Point defects in crystals that contain cobalt: calculated maximum gap near the Fermi level, distance to the site's neighbours and change in volume per atom

For 8 point defects in crystals that contain cobalt, the maximum gap near the Fermi level, distance to the site's neighbours and change in volume per atom given below were obtained from r2SCAN calculations performed in VASP.

| crystal | crystal structure | defect | max. gap near the Fermi level (eV) | mean distance to neighbours (Å) | change in volume (%) |
|---|---|---|---|---|---|
| Ti4Co4SbAs3 | P-43m | Ta-doped, cell of 24 atoms | 1.32 | 2.4548 | 0.752 |
| VCoSi | half-Heusler | 12.5% Pd | 0.67 | 2.4487 | 2.601 |
| CoAsS | P2_13 | 12.5% P | 0.85 | 2.2752 | 0.043 |
| CoSb3 | Im-3 | 25% Ru | 0.23 | 2.6037 | 2.340 |
| CoSbS | P2_13 | Cl-doped, cell of 24 atoms | 0.69 | 2.4832 | 1.291 |
| CoH4Cl2O2 | C2/m | 12.5% Te | 0.52 | 2.3522 | 4.286 |
| HfCoBi | half-Heusler | Ni-doped, cell of 24 atoms | 1.06 | 2.6863 | 0.370 |
| ZrCoSb | half-Heusler | Si-doped, cell of 24 atoms | 1.09 | 2.5591 | -1.516 |

The data show a tendency for the maximum gap near the Fermi level to be smaller in crystals whose change in volume per atom is larger. Ta-doped Ti4Co4SbAs3 and CoAsS with 12.5% P run counter to this trend. The change in volume per atom is 0.752 % for Ta-doped Ti4Co4SbAs3 and 0.043 % for CoAsS with 12.5% P, whereas the maximum gap near the Fermi level is 1.32 eV and 0.85 eV, so that the maximum gap near the Fermi level of Ta-doped Ti4Co4SbAs3 is larger despite its larger change in volume per atom. The smallest change in volume per atom in the table is that of Si-doped ZrCoSb (-1.516 %), and the largest change in volume per atom is that of CoH4Cl2O2 with 12.5% Te (4.286 %).